What you see in the table are the formation energy, density and mean nearest-neighbour distance of 10 crystals of space group P-3m1, calculated with PBE using Quantum ESPRESSO 7.5. The mean atomic mass is just the formula's atomic masses averaged, so it is not an output of the calculations.

| crystal | formation energy (eV/atom) | density (g/cm³) | mean nearest-neighbour distance (Å) | mean atomic mass (u) |
|---|---|---|---|---|
| NiRu5 | 0.045 | 11.65 | 2.617 | 94 |
| SrSi2Sn2 | -0.112 | 4.63 | 2.824 | 76 |
| In3Ni2 | -0.162 | 8.38 | 2.656 | 92 |
| Mg2ZrHfSi2 | -0.223 | 5.75 | 2.727 | 62 |
| WMo5N6 | -0.384 | 10.28 | 2.174 | 62 |
| TiMo5N6 | -0.390 | 8.47 | 2.149 | 51 |
| Al3Pd2 | -0.761 | 6.00 | 2.546 | 59 |
| Y2InN3 | -1.056 | 6.54 | 2.415 | 56 |
| MgAg2SiO4 | -1.255 | 4.92 | 1.975 | 42 |
| Lu2GaInO6 | -2.424 | 7.75 | 2.141 | 63 |

If you scan the mean nearest-neighbour distance column, the top value belongs to SrSi2Sn2 with 2.824 Å and the bottom value to MgAg2SiO4 with 1.975 Å. The mean nearest-neighbour distance and the formation energy mostly go up together here. Where the mean nearest-neighbour distance is larger, the formation energy is usually higher too. Not every pair fits. For Mg2ZrHfSi2 the mean nearest-neighbour distance is 2.727 Å and for NiRu5 it is 2.617 Å, so Mg2ZrHfSi2 is ahead there. Its formation energy, however, is lower: -0.223 eV/atom for Mg2ZrHfSi2, 0.045 eV/atom for NiRu5. WMo5N6 (2.174 Å) and Lu2GaInO6 (2.141 Å) are close in mean nearest-neighbour distance. In formation energy they are clearly apart, at -0.384 eV/atom and -2.424 eV/atom.

PBE usually gives volumes slightly larger than measured, and so densities slightly too low.